Each of the 10 crystals that contain arsenic in the table was calculated with PBEsol in Quantum ESPRESSO 7.5, and the columns give the resulting band gap and volume per atom.

```
crystal,band gap (eV),volume per atom (Å³)
GaIn3As4 (P3m1),0.00,26.8
Ga5InAs3P3 (Cm),0.64,22.2
KSr2AsBr2 (P-6m2),0.58,33.1
Al3InAs3P (Cm),1.31,23.4
Mg3As2 (C2/m),0.82,21.0
Al5B2As5P2 (R3m),0.29,19.5
Al3Ga2Sb2As3 (R3m),0.00,25.3
AlB2As3 (P3m1),0.00,16.3
FeAgAs (P4/nmm),0.00,14.8
GaBAsP (R3m),0.56,16.8
```

No clear tendency links the band gap of these crystals to their volume per atom. Averaged over the 4 crystals that contain phosphorus, the band gap is 0.70 eV, compared with 0.23 eV for the rest.

Whether each of these crystals can be made is not shown by calculations of this kind. Some of them exist only on paper.